**Crystals of space group I4/mcm compared by maximum zone-centre phonon frequency without LO shift, minimum optical phonon frequency and mean nearest-neighbour distance**

We calculated the maximum zone-centre phonon frequency without LO shift, minimum optical phonon frequency and mean nearest-neighbour distance of 6 crystals of space group I4/mcm with LDA, using VASP 6.6.1, and collect the values below.

```
crystal  max. phonon at Γ, no LO shift (cm⁻¹)  min. optical phonon at Γ (cm⁻¹)  mean nearest-neighbour distance (Å)
TlSe                                    195.9                               20                                 2.85
KHF2                                   1751.5                              102                                 1.52
Mg2Ni                                   300.9                              -55                                 2.59
MgSb2                                   270.3                              -41                                 2.90
Ta2Si                                   440.4                              109                                 2.58
TlS                                     301.9                               11                                 2.73
```

In most pairs of crystals, the one with the larger mean nearest-neighbour distance has the lower maximum zone-centre phonon frequency without LO shift. Compare MgSb2 and TlSe: the mean nearest-neighbour distance is 2.90 Å for MgSb2 and 2.85 Å for TlSe, while the maximum zone-centre phonon frequency without LO shift is 270.3 cm⁻¹ and 195.9 cm⁻¹. Against the tendency, the maximum zone-centre phonon frequency without LO shift of MgSb2 is higher. Imaginary phonon frequencies appear in the table with a minus sign. A structure that has one is not stable in the form computed here.